### Crystals that contain arsenic: volume per atom and density

For 9 crystals that contain arsenic, the table gives volume per atom and density as calculated with LAK in VASP. The column of mean atomic mass follows from the formula alone.

| crystal | structure | mean atomic mass (u) | volume per atom (Å³) | density (g/cm³) |
|---|---|---|---|---|
| Al4AsP3 | P-43m | 34 | 21.41 | 2.67 |
| Al5As2N3 | I-4m2 | 33 | 14.65 | 3.70 |
| Al3SbAs2 | I-4m2 | 59 | 25.81 | 3.78 |
| Al3Sb2As | P3m1 | 67 | 28.30 | 3.91 |
| Si3As4 | I-43d | 55 | 22.34 | 4.08 |
| Al5Ga2In3As10 | Pm | 68 | 25.39 | 4.47 |
| AlInAs2 | P3m1 | 73 | 26.61 | 4.55 |
| ScAsO4 | Cmmm | 31 | 10.77 | 4.72 |
| In4SbAs2P | P-42m | 95 | 30.91 | 5.12 |

- At the top of the range, In4SbAs2P reaches a volume per atom of 30.91 Å³. At the bottom stands ScAsO4 with 10.77 Å³.
- In most cases, the volume per atom is larger where the mean atomic mass is higher.
- Al5Ga2In3As10 runs against this: its mean atomic mass is higher than that of Al3SbAs2 (68 u against 59 u), yet its volume per atom, 25.39 Å³, is smaller than the 25.81 Å³ of Al3SbAs2.
- Taking the 3 crystals that contain antimony as one group, their mean volume per atom is 28.34 Å³, against 20.20 Å³ for the rest.